For 10 crystals of the CdI2 type, we calculated the lattice parameter c, band gap, volume per atom and density with r2SCAN+rVV10, using the unnamed code, and collect the results in the following table.

```
crystal  c (Å)  band gap (eV)  volume per atom (Å³)  density (g/cm³)
Mo2C      4.64           0.00                12.403              9.1
SnS2      5.97           1.73                23.080              4.4
SiO2      4.54           7.21                 9.347              3.6
SnCl2     5.72           2.23                29.598              3.5
SiS2      5.89           1.70                18.317              2.8
VTe2      6.53           0.00                25.874              6.5
NiSe2     5.01           0.00                18.153              6.6
TaS2      5.96           0.00                19.521              6.9
CrTe2     6.14           0.00                26.026              6.5
HfS2      5.88           1.33                22.366              6.0
```

In most cases, a larger band gap goes together with a lower density. A comparison of SiO2 with SiS2 runs against this tendency: SiO2 has a larger band gap (7.21 eV against 1.70 eV), and yet its density, 3.6 g/cm³, is higher than the 2.8 g/cm³ of SiS2.